**Results for crystals that contain aluminium: formation energy and mean nearest-neighbour distance**

Using MACE at the MACE-MPA-0 level, we obtain the formation energy and mean nearest-neighbour distance of 9 crystals that contain aluminium, listed in the table.

```
crystal	structure	formation energy (eV/atom)	mean nearest-neighbour distance (Å)
Y2Al5In	I4/mmm	-0.393	3.061
Zr12AlInCo2Sb2	P-6	-0.445	2.799
Al4CuPd	P4/mmm	-0.258	2.547
Al2Ga3InP6	Cm	-0.446	2.394
AlGaBP3	C222_1	-0.311	2.142
AlAuO2	P6_3/mmc	-1.998	1.993
Ti2AlCuO6	R3	-2.691	1.914
LiNb2AlO6	Pmm2	-2.510	1.905
AlB3P2N2	R3m	-0.509	1.785
```

Sorting by formation energy, we find that the mean nearest-neighbour distance mostly rises along with it. A comparison of Al4CuPd and Y2Al5In runs against this tendency. Al4CuPd has the higher formation energy of the two (-0.258 eV/atom against -0.393 eV/atom), while its mean nearest-neighbour distance (2.547 Å) is smaller than that of Y2Al5In (3.061 Å).